Calculated ionisation energy, minimum direct gap and electron affinity of films with (110) faces

What follows is a table of 11 films with (110) faces. The ionisation energy, minimum direct gap and electron affinity given for each were calculated in SIESTA 5.4.2 with PBEsol. The structures used here are not relaxed with the present method but had been relaxed earlier with r2SCAN.

| crystal | crystal structure | film | ionisation energy (eV) | minimum direct gap (eV) | electron affinity (eV) |
|---|---|---|---|---|---|
| BaO2(110) | I4/mmm | 13.3 Å | 2.8 | 2.2 | 0.6 |
| LaSO(110) | Cmce | 13.4 Å | 3.4 | 1.8 | 1.6 |
| SnC(110) | zinc blende | 7.1 Å, H-capped | 4.5 | 2.2 | 2.4 |
| AlN(110) | zinc blende | 12.4 Å | 5.6 | 2.9 | 2.9 |
| Cs2PtH3F3(110) | Fmm2 | 9.3 Å | 5.2 | 2.4 | 2.9 |
| Si(110) | Ia-3 | 4.7 Å, H-capped | 5.1 | 2.1 | 3.0 |
| Ge(110) | Ia-3 | 4.9 Å, H-capped | 4.8 | 1.6 | 3.2 |
| MgZn4O5(110) | I4/mmm | 8.5 Å | 4.7 | 1.6 | 3.4 |
| HgCdTe2(110) | Pmc2_1 | 8.0 Å | 5.2 | 1.2 | 3.9 |
| AlAs(110) | zinc blende | 12.1 Å | 5.3 | 1.6 | 4.3 |
| InAgSe2(110) | I-42d | 10.9 Å | 5.6 | 1.1 | 4.5 |

The largest minimum direct gap in the table belongs to AlN(110) (2.9 eV), the smallest to InAgSe2(110) (1.1 eV). A larger minimum direct gap mostly goes together with a smaller electron affinity in this table, although some crystals depart from this. AlN(110) is an exception: its minimum direct gap is larger than that of BaO2(110) (2.9 eV against 2.2 eV), yet its electron affinity is larger, 2.9 eV against 0.6 eV.